## Computed outward shift of the neighbours, density of states near the Fermi level, maximum shift of a host atom and defect formation energy across point defects in crystals that contain selenium

The table lists outward shift of the neighbours, density of states near the Fermi level, maximum shift of a host atom and defect formation energy for 13 point defects in crystals that contain selenium, all calculated with PBE+D3(BJ) in the unnamed plane-wave code.

| crystal | crystal structure | defect | mean outward shift of neighbours (Å) | DOS within 0.4 eV of the Fermi level (states/eV per atom) | max. shift of a host atom (Å) | defect formation energy (eV) |
|---|---|---|---|---|---|---|
| TaMoSeS3 | P3m1 | S vacancy (site 2 of 3), cell of 23 atoms | 0.0 | 0.42 | 0.05 | 3.568 |
| Sn2TeSeS2 | P3m1 | Se-on-S antisite (site 1 of 4), cell of 36 atoms | 0.0 | 0.26 | 0.06 | 0.205 |
| Hf2TeSe2S | Pm | S-on-Te antisite, cell of 24 atoms | -0.1 | 0.11 | 0.07 | -1.306 |
| Pt2Se3S | P-3m1 | Se vacancy (site 2 of 3), cell of 35 atoms | 0.0 | 0.26 | 0.09 | 1.835 |
| NbWSe4 | P-6m2 | Se-on-W antisite, −2.4% biaxial strain in the (0001) plane, cell of 24 atoms | 0.1 | 0.58 | 0.17 | 4.709 |
| Pt2SnSe6 | R-3 | Pt-on-Se antisite, cell of 36 atoms | -0.1 | 0.20 | 0.26 | 1.023 |
| Hf3TaTeSe7 | P3m1 | Se vacancy (site 1 of 7), cell of 35 atoms | 0.3 | 0.41 | 0.29 | 3.686 |
| NbSeS | P6_3mc | S vacancy, cell of 23 atoms | 0.2 | 0.59 | 0.36 | 2.968 |
| HfTaTeSe3 | Pm | Se vacancy (site 5 of 6), cell of 23 atoms | 0.3 | 0.45 | 0.43 | 3.345 |
| Ta3NbSeS7 | P3m1 | S vacancy (site 6 of 7), cell of 35 atoms | 0.2 | 0.59 | 0.56 | 2.994 |
| W2Te3Se | Pm | W vacancy (site 3 of 4), cell of 23 atoms | 0.0 | 0.45 | 0.58 | 1.866 |
| VSeS | P-6m2 | Se vacancy (site 2 of 2), cell of 35 atoms | 0.4 | 0.53 | 1.57 | 1.572 |
| AuSe | C2/m | Se vacancy, cell of 35 atoms | -0.7 | 0.23 | 1.71 | 1.722 |

Taking only the 3 crystals that contain niobium gives a mean density of states near the Fermi level of 0.59 states/eV per atom. All other entries give 0.33 states/eV per atom. The density of states near the Fermi level broadly follows the outward shift of the neighbours: a larger outward shift of the neighbours usually comes with a higher density of states near the Fermi level. The Se vacancy in Hf3TaTeSe7 goes against this: its outward shift of the neighbours is larger than that of the Se-on-W antisite in NbWSe4 (0.3 Å against 0.1 Å), yet its density of states near the Fermi level of 0.41 states/eV per atom is lower than the 0.58 states/eV per atom of the Se-on-W antisite in NbWSe4. Note on defects: neutral, and energies for atoms swapped with the pure elements.